Calculated mean nearest-neighbour distance, bulk modulus and Young's modulus of crystals that contain zirconium

For 13 crystals that contain zirconium I calculated the mean nearest-neighbour distance, bulk modulus and Young's modulus with SevenNet-l3i5, using SevenNet, and the following table sets out the results.

```
crystal              mean nearest-neighbour distance (Å)  bulk modulus (GPa)  Young's modulus (GPa)
ZrSiO4 (F-43m)                                     1.691                 103                   54.0
ScZr2Hf2AlN2 (P3m1)                                2.452                 130                  128.5
SrZrHfPbO6 (Pm)                                    2.163                 131                  151.2
ZrHf3Ni7Ge6 (R-3m)                                 2.509                 166                  157.8
CaZrTi2O6 (Fm-3m)                                  2.101                 180                  182.7
Lu2Zr2O7 (Fd-3m)                                   2.145                 166                  217.5
ZrHfSn2O8 (P-1)                                    2.091                 190                  219.4
Zr3GeO8 (P2/m)                                     2.033                 198                  228.8
Zr2HfSiO8 (P2/m)                                   1.973                 218                  233.1
Zr7NbN8 (C2/m)                                     2.275                 251                  301.0
Zr3Hf2Ti3N8 (P2/m)                                 2.192                 251                  320.6
ZrTi6N7 (C2/m)                                     2.108                 283                  362.3
ZrHfC2 (P4/mmm)                                    2.342                 233                  392.5
```

At one end of the range in Young's modulus stands ZrHfC2 with 392.5 GPa, at the other ZrSiO4 with 54.0 GPa. As a rough rule, the higher the bulk modulus, the higher the Young's modulus, with some exceptions. Not every pair fits. For Zr7NbN8 and ZrHfC2 the bulk modulus is 251 GPa and 233 GPa, the Young's modulus 301.0 GPa and 392.5 GPa, so Zr7NbN8 has the lower Young's modulus in spite of its higher bulk modulus. The 7 crystals that contain oxygen have a mean Young's modulus of 183.8 GPa, the others one of 277.1 GPa. I should add that calculations of this kind cannot show whether every crystal here can be made. Some exist only on paper.